Calculated effective hole mass and band gap of crystals that contain indium

I calculated the effective hole mass and band gap of 8 crystals that contain indium with PBEsol, using SIESTA 5.4.2, and put the results in the table below. The crystal structures come from a prior PBE relaxation. The mean atomic mass isn't a calculated result. It follows directly from the formula.

| crystal | structure | mean atomic mass (u) | hole mass (mₑ) | band gap (eV) |
|---|---|---|---|---|
| In2TeS | Pmn2_1 | 97 | 0.7 | 1.08 |
| NaMn2InTe4 | I-42m | 95 | 1.4 | 1.13 |
| LiMn2InTe4 | I-42m | 93 | 1.3 | 1.17 |
| AlGa2In3N6 | C2/m | 50 | 0.6 | 0.59 |
| Al2GaIn3N6 | C2/m | 46 | 0.6 | 0.99 |
| Sc2InN3 | P-3m1 | 41 | 0.4 | 0.43 |
| Sc3InBN5 | R3m | 33 | 0.6 | 0.69 |
| Al5InN6 | C2/m | 28 | 1.0 | 3.20 |

- Of all the entries, Al5InN6 comes out with the largest band gap (3.20 eV), while the smallest band gap belongs to Sc2InN3 (0.43 eV).
- As a rough trend, the entries with a larger effective hole mass also have a larger band gap.
- It doesn't hold for every pair. For NaMn2InTe4 I get an effective hole mass of 1.4 mₑ and a band gap of 1.13 eV, for Al5InN6 an effective hole mass of 1.0 mₑ and a band gap of 3.20 eV, so NaMn2InTe4 has the larger effective hole mass but its band gap is smaller.

I would expect the measured band gaps to be larger, since PBEsol usually underestimates them.